I ran revTPSS calculations in VASP for 7 crystals of space group P-3m1. The table gives their effective hole mass and mean nearest-neighbour distance.

```
crystal    hole mass (mₑ)  mean nearest-neighbour distance (Å)
Mg3As2               0.20                               2.6733
CaZn2As2             0.16                               2.6068
As2O3                0.83                               2.1148
LaYAl2O6             1.65                               1.9509
Mg3SO2               0.50                               2.2542
Bi2O3                1.00                               2.3811
LaAl2BiO6            1.89                               1.9678
```

Crystals with a larger mean nearest-neighbour distance mostly have a smaller effective hole mass. It is a tendency, not a strict rule. Mg3As2 and CaZn2As2 go against this. Mg3As2 has the larger mean nearest-neighbour distance, 2.6733 Å against 2.6068 Å. Yet its effective hole mass is larger, 0.20 mₑ against 0.16 mₑ. The largest mean nearest-neighbour distance belongs to Mg3As2, with 2.6733 Å. The smallest belongs to LaYAl2O6, with 1.9509 Å.